**Density of states near the Fermi level, mean nearest-neighbour distance and formation energy computed for a set of crystals that contain vanadium**

This table collects calculated density of states near the Fermi level, mean nearest-neighbour distance and formation energy for 7 crystals that contain vanadium, obtained with PBE in CP2K 2026.2.

| crystal | structure | DOS within 0.2 eV of the Fermi level (states/eV per atom) | mean nearest-neighbour distance (Å) | formation energy (eV/atom) |
|---|---|---|---|---|
| Ta3VC4 | C2/m | 0.41 | 2.174 | -0.641 |
| Ti2V2PdSi3 | Pm | 0.76 | 2.475 | -0.458 |
| ZrV3C4 | R-3m | 0.50 | 2.134 | -0.527 |
| TiVMn | Imma | 0.61 | 2.549 | -0.219 |
| Ti2VCN2 | I4/mmm | 0.42 | 2.090 | -1.319 |
| Zr2NbVSi4 | Pmmm | 0.62 | 2.651 | -0.381 |
| NbVGa6 | C2/m | 0.23 | 2.660 | -0.222 |

TiVMn has the highest formation energy in the set, -0.219 eV/atom, while Ti2VCN2 has the lowest formation energy, -1.319 eV/atom. Most crystals with a larger mean nearest-neighbour distance also show a higher formation energy. The tendency does not hold for Ta3VC4 and ZrV3C4. Although Ta3VC4 has a larger mean nearest-neighbour distance, 2.174 Å against 2.134 Å, its formation energy of -0.641 eV/atom is lower than the -0.527 eV/atom of ZrV3C4. The 3 crystals that contain carbon have a mean formation energy of -0.829 eV/atom. The others have a mean formation energy of -0.320 eV/atom.